# Ionisation energy, electron affinity and minimum direct gap of films with (0001) faces

The table lists ionisation energy, electron affinity and minimum direct gap for 9 films with (0001) faces, all calculated with r2SCAN in VASP. Before these runs the structures were relaxed with a different method, PBE.

```
crystal           crystal structure                    film  ionisation energy (eV)  electron affinity (eV)  minimum direct gap (eV)
K3P(0001)                  P6_3/mmc                   5.1 Å                   2.001                    1.56                     0.54
Li3Bi(0001)                       –  8 Å, Li at the surface                   3.164                    1.85                     1.33
Ge(0001)                   P6_3/mmc         6.7 Å, H-capped                   4.790                    3.92                     0.87
Ge15Sb2N18(0001)                  –  8 Å, Sb at the surface                   5.350                    4.47                     0.89
MgSiO3(0001)                    R-3                   9.2 Å                   5.405                    0.68                     4.89
Sn3N4(0001)                  P6_3/m                   3.5 Å                   6.304                    4.89                     1.54
In2O3(0001)                    R-3c                   9.8 Å                   6.697                    4.90                     1.80
GeO2(0001)                   P3_221                   5.8 Å                   8.576                    6.06                     2.53
SiO2(0001)                   P3_221                  18.4 Å                   8.761                    4.56                     4.25
```

The minimum direct gap broadly follows the ionisation energy: a higher ionisation energy usually comes with a larger minimum direct gap. In2O3(0001) goes against this: its ionisation energy is higher than that of MgSiO3(0001) (6.697 eV against 5.405 eV), yet its minimum direct gap of 1.80 eV is smaller than the 4.89 eV of MgSiO3(0001).